## Band gap, electron affinity and ionisation energy of single layers

Here are 16 single layers together with their band gap, electron affinity and ionisation energy. These values are calculated, not measured: the method is PBE, and the program is GPAW. Keep in mind that the geometries come from an earlier relaxation with PBEsol.

| crystal | band gap (eV) | electron affinity (eV) | ionisation energy (eV) |
|---|---|---|---|
| GeSiO3 | 4.3 | 1.53 | 5.874 |
| Hf2SnO6 | 3.4 | 4.75 | 8.165 |
| KBiCl4 | 2.7 | 4.67 | 7.373 |
| GeI2 | 2.2 | 3.34 | 5.507 |
| WMo2S6 | 1.7 | 4.13 | 5.851 |
| InSbS3 | 1.4 | 4.58 | 6.012 |
| MgAl2Se4 | 1.4 | 3.32 | 4.681 |
| GaSbS3 | 1.2 | 4.69 | 5.933 |
| WMoO4 | 1.2 | 5.32 | 6.497 |
| ZrHfS4 | 1.1 | 5.25 | 6.346 |
| Zr3HfS12 | 1.1 | 4.88 | 5.940 |
| Zr4Se7S | 0.9 | 5.50 | 6.370 |
| BiSb3Te2Se4 | 0.9 | 4.64 | 5.510 |
| Zr4Se3S5 | 0.6 | 5.27 | 5.835 |
| Bi3SbTe3Se3 | 0.5 | 4.79 | 5.284 |
| HfPtSe2S2 | 0.5 | 4.95 | 5.423 |

In most rows, the band gap is smaller when the electron affinity is larger. This is a tendency rather than a strict rule. Compare WMoO4 and Bi3SbTe3Se3. WMoO4 has the larger electron affinity, 5.32 eV against 4.79 eV. But its band gap, 1.2 eV, is larger than the 0.5 eV of Bi3SbTe3Se3. Hf2SnO6 and GaSbS3 have almost equal electron affinity, 4.75 eV and 4.69 eV. Their band gap, however, is quite different, 3.4 eV for Hf2SnO6 and 1.2 eV for GaSbS3. Splitting the table helps here. The 3 crystals that contain oxygen average 3.0 eV in band gap, while the rest average 1.2 eV.